Computed band gap, maximum zone-centre phonon frequency without LO shift, Poisson's ratio and Young's modulus of crystals that contain selenium

We report band gap, maximum zone-centre phonon frequency without LO shift, Poisson's ratio and Young's modulus of 11 crystals that contain selenium, all computed with PBEsol using the unnamed plane-wave code.

```
crystal	structure	band gap (eV)	max. phonon at Γ, no LO shift (cm⁻¹)	Poisson's ratio	Young's modulus (GPa)
ZnAlSeN	R3m	0.0	522.32	0.30	129
Mg5SeS4	C2/m	2.4	312.60	0.22	127
Ge3TeSe2	C2/c	0.0	177.37	0.21	108
CdPtTeSe	P4/mmm	0.0	179.39	0.35	89
Zn3Te2Se	I-4m2	1.0	205.82	0.30	66
InCuSe2	P-4m2	0.0	206.59	0.34	60
Cu3AsSe3S	R3m	0.0	309.92	0.37	59
LaNbSe4	C2/c	0.0	269.11	0.34	58
Al2Au2SeS3	C2	1.6	420.05	0.34	51
ZnAg2SnSe3S	Cm	0.0	303.37	0.37	45
MgCu3Se2S2	P3m1	0.0	361.54	0.41	42
```

Among these crystals, MgCu3Se2S2 shows the highest Poisson's ratio and Ge3TeSe2 the lowest, with 0.41 and 0.21. A higher Young's modulus tends to go with a lower Poisson's ratio. ZnAlSeN and Ge3TeSe2 run against this trend. The Young's modulus of ZnAlSeN is higher (129 GPa against 108 GPa), but its Poisson's ratio is higher (0.30 against 0.21).